Calculated degree of spin polarisation near the Fermi level and net spin moment per atom across crystals of two elements

For 9 crystals of two elements, the table gives the degree of spin polarisation near the Fermi level and net spin moment per atom that Elk yields at the WC level. A relaxation with PBE precedes these calculations and fixes the structures.

<table>
<tr><th>crystal</th><th>structure</th><th>degree of spin polarisation (%)</th><th>net moment per atom (μB)</th></tr>
<tr><td>MnPd3</td><td>Cu3Au type</td><td>11</td><td>1.12</td></tr>
<tr><td>TiCo</td><td>CsCl type</td><td>26</td><td>0.39</td></tr>
<tr><td>Mn3Al</td><td>Fm-3m</td><td>27</td><td>0.60</td></tr>
<tr><td>FeIr3</td><td>Cu3Au type</td><td>30</td><td>0.72</td></tr>
<tr><td>FePd3</td><td>Cu3Au type</td><td>45</td><td>1.06</td></tr>
<tr><td>VFe</td><td>CsCl type</td><td>61</td><td>0.39</td></tr>
<tr><td>TbTe</td><td>WC type</td><td>66</td><td>3.09</td></tr>
<tr><td>Ni3Pt</td><td>Cu3Au type</td><td>68</td><td>0.62</td></tr>
<tr><td>AlFe</td><td>CsCl type</td><td>74</td><td>0.35</td></tr>
</table>

We find no clear link between the degree of spin polarisation near the Fermi level and the net spin moment per atom in this set. Of all entries, TbTe has the largest net spin moment per atom, at 3.09 μB, and AlFe has the smallest, at 0.35 μB.